Crystals that contain selenium compared by phonon-limited hole mobility at 300 K, basal-plane thermal expansion coefficient at 300 K and volume per atom

Using Quantum ESPRESSO 7.5 and the PBEsol method, we computed the phonon-limited hole mobility at 300 K, basal-plane thermal expansion coefficient at 300 K and volume per atom for 6 crystals that contain selenium, and the table gathers them in one place. For the mobility, the bands were fitted to HSE06 in VASP, and the electron–phonon couplings come from a GGA in Quantum ESPRESSO.

```
crystal  structure  hole mobility at 300 K (cm²/(V s))  basal-plane thermal expansion coefficient at 300 K (×10⁻⁶/K)  volume per atom (Å³)
NaYSe2        R-3m                               32.56                                                          13.7                24.928
MgZnSe2       P3m1                               34.18                                                           7.7                24.185
ZnSe      wurtzite                               70.69                                                           7.2                22.321
ZnCdSeS       P3m1                               48.63                                                           6.2                23.428
MgCdSeS       P3m1                               16.94                                                           5.1                25.343
CdSe      wurtzite                               41.44                                                           3.8                28.233
```

On the whole, the phonon-limited hole mobility at 300 K and the volume per atom move in opposite directions: where the phonon-limited hole mobility at 300 K is higher, the volume per atom is usually smaller. One exception is CdSe. Its phonon-limited hole mobility at 300 K of 41.44 cm²/(V s) is higher than the 32.56 cm²/(V s) of NaYSe2, but its volume per atom, at 28.233 Å³, is larger than that of NaYSe2, at 24.928 Å³.

No crystal here exceeds ZnSe in phonon-limited hole mobility at 300 K, which reaches 70.69 cm²/(V s), and none falls below MgCdSeS, at 16.94 cm²/(V s). Of the crystals in the table, 3 contain zinc. Their mean phonon-limited hole mobility at 300 K is 51.17 cm²/(V s), against 30.31 cm²/(V s) for the others.